**Formation energies of crystals that contain niobium**

This table holds the calculated formation energies of 14 crystals that contain niobium. The calculations were done in GPAW 26.7.0 at the PBEsol level. The mean atomic mass in the table is not a calculated result. It follows directly from the formula.

| crystal | structure | formation energy (eV/atom) | mean atomic mass (u) |
|---|---|---|---|
| Ta3NbSi4C8 | I-4m2 | 0.232 | 53 |
| NbSi4Ge2C3 | P3m1 | 0.099 | 39 |
| Sc5Nb | Pmm2 | 0.087 | 53 |
| NbSn2 | Fddd | -0.212 | 110 |
| NbMnC | Pnc2 | -0.216 | 53 |
| Nb4CoP | P4/mcc | -0.517 | 77 |
| Nb2Co2NiPtSi4 | C222 | -0.585 | 67 |
| Ta8Nb2C5 | C2/m | -0.638 | 113 |
| TaNbV2P4 | Cm | -0.960 | 62 |
| Hf2NbC2N | P3m1 | -1.155 | 81 |
| NbVO4 | P2_1/m | -2.441 | 35 |
| CaNb2PbO6 | P4/mmm | -2.457 | 53 |
| TaNb2VO10 | P-4 | -2.605 | 41 |
| ZrNb3O8 | Pmmm | -2.790 | 41 |

Of all crystals here, ZrNb3O8 comes out with the lowest formation energy, -2.790 eV/atom. At the other end is Ta3NbSi4C8, with 0.232 eV/atom. Knowing the mean atomic mass of a crystal here does not tell you much about its formation energy. Splitting the table helps here: the 4 crystals that contain oxygen have an average formation energy of -2.573 eV/atom, the other crystals one of -0.387 eV/atom. Keep in mind that calculations like these don't show whether all of these crystals can actually be made. Some of them exist only on paper.